Crystals that contain phosphorus: formation energy and density

Below you'll find the formation energy and density of 9 crystals that contain phosphorus. Everything was calculated in the unnamed code at the r2SCAN level.

\begin{tabular}{lrrr}
\hline
crystal & structure & formation energy (eV/atom) & density (g/cm³) \\
\hline
WP2 & Pa-3 & 0.39 & 7.87 \\
InB3P2N2 & Cm & -0.07 & 3.76 \\
Al3GaSb3P & R3m & -0.31 & 4.23 \\
Al2GaIn2P5 & R3m & -0.52 & 3.75 \\
AlGa4P5 & Imm2 & -0.57 & 3.77 \\
CsRbTi4P2C2 & I4mm & -0.58 & 3.43 \\
VP2 & C2/m & -0.66 & 4.59 \\
K4PBr & R-3m & -0.88 & 1.83 \\
Ta2NbPO10 & Pm & -2.62 & 5.90 \\
\hline
\end{tabular}

WP2 has the highest formation energy here, 0.39 eV/atom. At the other end is Ta2NbPO10, with -2.62 eV/atom. If you try to line up formation energy against density here, no pattern really shows up.